Data on crystals of space group C2/m: bulk modulus, Young's modulus, formation energy and mean nearest-neighbour distance

All bulk modulus, Young's modulus, formation energy and mean nearest-neighbour distance values for the 14 crystals of space group C2/m below were calculated in UPET 0.3.1 at the PET-OMat-S level.

```
crystal,bulk modulus (GPa),Young's modulus (GPa),formation energy (eV/atom),mean nearest-neighbour distance (Å)
TaCo5,188.46,232,-0.0688,2.4529
Hf6C5N,240.27,428,-1.1899,2.3100
Au4Pd,141.62,59,-0.0766,2.8645
TaNbW2,229.60,183,-0.0447,2.7797
Hf2Ti3CN4,250.15,376,-1.6247,2.1637
Al5NiCu4,117.68,164,-0.2981,2.4471
MnSnS2,63.36,74,-0.4406,2.6936
Sc4Al3InN8,199.20,326,-1.3368,2.1294
Mg2CdC3N6,90.36,88,-0.4733,1.4964
Hf4ZnAu,116.75,139,-0.3175,2.9398
Zr2Si3Sb,107.84,139,-0.5391,2.6114
Ni3P2Cl2,85.44,83,-0.4302,2.2889
K4NiPdAs4,18.68,27,-0.4430,2.7875
Sc3Al3In2N8,191.66,304,-1.0117,2.1171
```

The bulk modulus and the Young's modulus tend to rise together: where the bulk modulus is higher, the Young's modulus is mostly higher too. This is not without exceptions. Au4Pd, whose bulk modulus of 141.62 GPa is higher than that of Mg2CdC3N6 (90.36 GPa), has a Young's modulus of 59 GPa, which is lower than the 88 GPa of Mg2CdC3N6. Among the 3 crystals that contain nickel, the bulk modulus averages 73.93 GPa, whereas the others give a mean of 165.39 GPa.

Whether every crystal listed here can be made is not something these calculations reveal, and some are known only as computed structures.